## Table of mean nearest-neighbour distance, density of states near the Fermi level and density, crystals that contain molybdenum

The table below lists mean nearest-neighbour distance, density of states near the Fermi level and density for 20 crystals that contain molybdenum, calculated with r2SCAN in the unnamed plane-wave code. Unlike the other columns, mean atomic mass follows from the formula and was not calculated.

```
crystal   structure  mean nearest-neighbour distance (Å)  DOS within 0.2 eV of the Fermi level (states/eV per atom)  mean atomic mass (u)  density (g/cm³)
Pt5Mo         P-62m                                2.756                                                       1.14                   179            19.44
Ta6Mo          C2/m                                2.783                                                       1.06                   169            15.87
Pd3Rh5Mo       Imm2                                2.669                                                       0.96                   103            12.08
AlRu2Mo     Heusler                                2.633                                                       0.91                    81             9.61
MoB         WC type                                2.269                                                       0.88                    53             7.81
Nb5Mo3       P4/mmm                                2.775                                                       0.82                    94             9.18
Ti3MoSi2       Fmm2                                2.552                                                       0.73                    49             5.44
W3Mo4          R-3m                                2.705                                                       0.72                   134            13.71
ZrMoSi         Fmmm                                2.618                                                       0.67                    72             7.28
WMoN2          Imm2                                2.162                                                       0.51                    77            12.61
W3Mo5         Im-3m                                2.734                                                       0.50                   129            13.60
Ta3Mo5        Im-3m                                2.771                                                       0.48                   128            12.96
Ta2Mo3         R-3m                                2.738                                                       0.44                   130            13.10
TaPt2Mo        Pmm2                                2.764                                                       0.44                   167            17.72
AlWMo2     P4_2/mmc                                2.546                                                       0.42                   101            11.00
Ta2MoN3         P-6                                2.065                                                       0.41                    83            12.34
ZrMoC2         P3m1                                2.122                                                       0.41                    53             6.61
NbWMo          I4mm                                2.749                                                       0.39                   124            12.56
Au7Mo         Im-3m                                2.849                                                       0.34                   184            17.20
W2MoN3       I4/mmm                                2.122                                                       0.29                    84            13.62
```

In most cases, the crystal with the higher mean atomic mass also has the larger mean nearest-neighbour distance. The tendency breaks for W3Mo4 and Nb5Mo3. Although the mean atomic mass of W3Mo4 (134 u) is higher than that of Nb5Mo3 (94 u), the mean nearest-neighbour distance of W3Mo4 (2.705 Å) is smaller than that of Nb5Mo3 (2.775 Å). The largest mean nearest-neighbour distance in the table belongs to Au7Mo (2.849 Å), the smallest to Ta2MoN3 (2.065 Å).